## Computed band gap and surface energy for films with (010) faces that contain selenium

Below are 16 films with (010) faces that contain selenium with their band gap and surface energy. We computed them with PBEsol, using GPAW.

| crystal | crystal structure | film | band gap (eV) | surface energy (J/m²) |
|---|---|---|---|---|
| OsSe2(010) | Pnnm | 8.9 Å | 0.000 | 1.42 |
| Pt3Se4S2(010) | C2/m | 16.7 Å | 0.000 | 1.22 |
| PdPtSe4(010) | P2_1/c | 5.8 Å | 0.000 | 0.82 |
| Sb4Te3Se3(010) | C2/m | 6.2 Å | 0.000 | 0.50 |
| Cu2GeSe3(010) | Cc | 11.7 Å | 0.183 | 0.43 |
| Pb6Te3Se2S(010) | C2/m | 13.2 Å | 0.666 | 0.36 |
| ZnCd3Se2S2(010) | Cm | 4.1 Å | 2.371 | 0.31 |
| Ge4Sn2Te3Se3(010) | Cm | 12.5 Å | 0.411 | 0.31 |
| Ge3SnTe2Se2(010) | Cm | 8.2 Å | 0.571 | 0.30 |
| HgPb3Te3Se(010) | Amm2 | 12.1 Å | 0.887 | 0.30 |
| InCdAgSe3(010) | Cm | 4.3 Å | 1.362 | 0.28 |
| ZnCd3Se4(010) | Cm | 4.2 Å | 2.255 | 0.27 |
| LiAsSe2(010) | Cc | 13.5 Å | 0.600 | 0.21 |
| Hg6Te5Se(010) | Cm | 6.8 Å | 0.754 | 0.21 |
| Hg2TeSe(010) | Pmc2_1 | 7.7 Å | 0.444 | 0.15 |
| RbBSe3(010) | P2_1/c | 18.4 Å | 1.589 | 0.12 |

Where the surface energy is higher, the band gap is usually smaller. Compare ZnCd3Se2S2(010) and Hg2TeSe(010). ZnCd3Se2S2(010) has a higher surface energy (0.31 J/m², against 0.15 J/m² for Hg2TeSe(010)), but a larger band gap (2.371 eV, against 0.444 eV). OsSe2(010) has the highest surface energy, at 1.42 J/m². RbBSe3(010) has the lowest surface energy, at 0.12 J/m².